The change in volume per atom, density of states near the Fermi level and substitution energy of antimony-doped crystals

Here we compare 9 antimony-doped crystals by their change in volume per atom, density of states near the Fermi level and substitution energy. The values are not measured but calculated, with PBE in VASP.

```
crystal	crystal structure	defect	change in volume (%)	DOS within 0.4 eV of the Fermi level (states/eV per atom)	substitution energy (eV)
Ti6Sn2B	P-62m	Sb-doped, cell of 27 atoms	-0.27	0.8	-0.6
Ti4Si3Ge	Fmmm	Sb-doped, cell of 32 atoms	2.55	0.7	0.9
Ti2SnC	P6_3/mmc	Sb-doped, cell of 32 atoms	-0.03	0.5	0.2
HfCdAu2Sn2	R3m	Sb-doped, cell of 24 atoms	0.79	0.3	0.4
Pt3SiGe	Cmcm	Sb-doped, cell of 30 atoms	1.70	0.3	0.6
TaAlSiC	R3m	Sb-doped, cell of 28 atoms	2.27	0.3	0.6
Hf2TaNbN4	P3m1	Sb-doped, cell of 32 atoms	2.30	0.3	5.3
Ba2ZrNbO6	Fm-3m	Sb-doped, cell of 40 atoms	3.12	0.2	4.6
CuAsS	Pnma	Sb-doped, cell of 24 atoms	1.91	0.1	0.1
```

Crystals with a larger change in volume per atom mostly have a higher substitution energy as well. The tendency has exceptions. One is Sb-doped CuAsS, which has a larger change in volume per atom than Sb-doped HfCdAu2Sn2 (1.91 % against 0.79 %) but a substitution energy of 0.1 eV, lower than the 0.4 eV of Sb-doped HfCdAu2Sn2. The change in volume per atom ranges from -0.27 % for Sb-doped Ti6Sn2B to 3.12 % for Sb-doped Ba2ZrNbO6.